PET-OMat-S calculations performed in UPET provide the maximum zone-centre phonon frequency without LO shift and volume per atom of the 18 crystals of two elements collected here. The mean atomic mass is not a result of the calculations but follows directly from the chemical formula.

| crystal | structure | max. phonon at Γ, no LO shift (cm⁻¹) | mean atomic mass (u) | volume per atom (Å³) |
|---|---|---|---|---|
| HgSe | P3_221 | 217 | 140 | 29.333 |
| RhMo3 | P-6m2 | 223 | 98 | 15.443 |
| NiW | Pmma | 244 | 121 | 13.343 |
| Co3Pt2 | P-3m1 | 278 | 113 | 13.121 |
| Mn8N | Fm-3m | 580 | 50 | 10.631 |
| Ni3Pd2 | Immm | 237 | 78 | 12.736 |
| Li2O | antifluorite | 525 | 10 | 8.254 |
| ZrNi2 | cubic Laves | 329 | 70 | 13.959 |
| NiCu3 | Fm-3m | 250 | 62 | 11.522 |
| Cr2P | I4_1/amd | 349 | 45 | 12.582 |
| InIr | CsCl type | 153 | 154 | 17.247 |
| CrIr3 | Cu3Au type | 177 | 157 | 13.912 |
| Al3Co | R-3m | 370 | 35 | 14.371 |
| Pd3Ir2 | Immm | 202 | 141 | 14.885 |
| In4Ni | I4_1/a | 179 | 104 | 23.303 |
| Al3Rh | P4/mmm | 302 | 46 | 15.284 |
| HfO2 | P3_221 | 939 | 70 | 24.858 |
| OsSi | CsCl type | 222 | 109 | 12.965 |

Among these crystals, HfO2 has the highest maximum zone-centre phonon frequency without LO shift (939 cm⁻¹) and InIr the lowest maximum zone-centre phonon frequency without LO shift (153 cm⁻¹). Maximum zone-centre phonon frequency without LO shift and mean atomic mass are negatively correlated in this set: crystals whose maximum zone-centre phonon frequency without LO shift is higher mostly have a lower mean atomic mass. One exception concerns HfO2 and Cr2P. The maximum zone-centre phonon frequency without LO shift is higher for HfO2 (939 cm⁻¹) than for Cr2P (349 cm⁻¹), whereas the mean atomic mass is higher for HfO2 (70 u) than for Cr2P (45 u). The tendency is also not followed by NiW relative to In4Ni. The maximum zone-centre phonon frequency without LO shift is higher for NiW (244 cm⁻¹) than for In4Ni (179 cm⁻¹), whereas the mean atomic mass is higher for NiW (121 u) than for In4Ni (104 u). Averaged over the 3 crystals that contain iridium, the maximum zone-centre phonon frequency without LO shift is 177 cm⁻¹. For the remaining crystals the mean is 350 cm⁻¹.